**Computed Fermi velocity and density of states near the Fermi level across crystals of two elements**

For 10 crystals of two elements, the Fermi velocity and density of states near the Fermi level were calculated with WC, using Elk, and the results are collected in the table. The geometries come from a prior relaxation with PBEsol, a method other than the one used for the properties. The column of mean atomic mass comes from the formula, not from the calculations.

| crystal | mean atomic mass (u) | mean Fermi velocity (×10⁵ m/s) | DOS within 0.2 eV of the Fermi level (states/eV per atom) |
|---|---|---|---|
| Li3Ge (Fm-3m) | 23 | 7.62 | 0.3 |
| YO (rock salt) | 52 | 8.82 | 0.4 |
| MoP (WC type) | 63 | 6.28 | 0.4 |
| TiNb (CsCl type) | 70 | 3.93 | 2.0 |
| Zr2Ag (I4/mmm) | 97 | 4.10 | 0.7 |
| WP (wurtzite) | 107 | 4.74 | 0.6 |
| TiTa (CsCl type) | 114 | 3.82 | 2.0 |
| ScAu (CsCl type) | 121 | 5.16 | 0.8 |
| AuPd (CsCl type) | 152 | 4.71 | 0.7 |
| ZrIr3 (Cu3Au type) | 167 | 5.21 | 0.7 |

Crystals with a higher density of states near the Fermi level tend to have a lower Fermi velocity. The density of states near the Fermi level of ScAu is higher than that of Zr2Ag, 0.8 states/eV per atom compared with 0.7 states/eV per atom, and still its Fermi velocity is higher: 5.16 ×10⁵ m/s for ScAu, 4.10 ×10⁵ m/s for Zr2Ag.